**Calculated mean nearest-neighbour distance and energy above the bulk of sheets that contain oxygen**

We report here the mean nearest-neighbour distance and energy above the bulk of 8 sheets that contain oxygen, as calculated at the PBE+D3(BJ) level in VASP 6.6.1.

| crystal | form | mean nearest-neighbour distance (Å) | energy above the bulk (J/m²) |
|---|---|---|---|
| MgSnI2O2 | 2 layers | 2.359 | 0.400 |
| NbIBrO | 2 layers | 2.290 | 0.284 |
| NbSeO | single layer | 2.265 | 0.492 |
| SnO2 | single layer | 2.119 | 0.314 |
| NbO2 | 4 layers | 2.076 | 0.499 |
| AlGaO3 | single layer | 1.832 | 0.701 |
| SbPO4 | single layer | 1.626 | 0.551 |
| AsPO4 | 3 layers | 1.594 | 0.898 |

In general, the energy above the bulk tends to be lower where the mean nearest-neighbour distance is larger. The comparison of MgSnI2O2 with NbIBrO runs counter to this trend. Although MgSnI2O2 has the larger mean nearest-neighbour distance of the two (2.359 Å against 2.290 Å), its energy above the bulk is higher (0.400 J/m² against 0.284 J/m²). At 2.359 Å, the mean nearest-neighbour distance of MgSnI2O2 is the largest in the set. The smallest value, 1.594 Å, belongs to AsPO4.